Below are 12 films that contain oxygen, each with its electron affinity and band gap as calculated with RPBE in GPAW 26.7.0. Structure relaxation was done separately, with PBEsol.

```
crystal,crystal structure,film,electron affinity (eV),band gap (eV)
Al2O3(0001),R-3c,13.0 Å,1.53,4.85
HfO2(100),P4_2/nmc,7.1 Å,1.79,3.79
Li2GeO3(110),Cmc2_1,14.3 Å,2.06,3.49
LiTaO3(11-20),R3c,10.3 Å,3.25,3.36
Sr2ZrTiO6(100),I4/m,11.2 Å,3.06,2.97
HfTiO4(010),P2_12_12,10.1 Å,3.80,2.83
TaNO(100),C2/m,12.4 Å,4.66,2.12
Zr3Se2O4(100),–,"8 Å, Se at the surface",4.36,1.94
GeSnO4(100),P-42_1m,9.2 Å,6.07,1.77
SnO2(10-10),P3_121,10.6 Å,5.99,1.31
MgCd2O3(11-20),P3m1,5.1 Å,4.08,1.25
AgIO4(100),I-42m,10.4 Å,5.96,0.59
```

Crystals with a larger electron affinity mostly have a smaller band gap. Compare TaNO(100) and MgCd2O3(11-20). The electron affinity of TaNO(100) is larger, 4.66 eV against 4.08 eV, but its band gap is larger: 2.12 eV against 1.25 eV.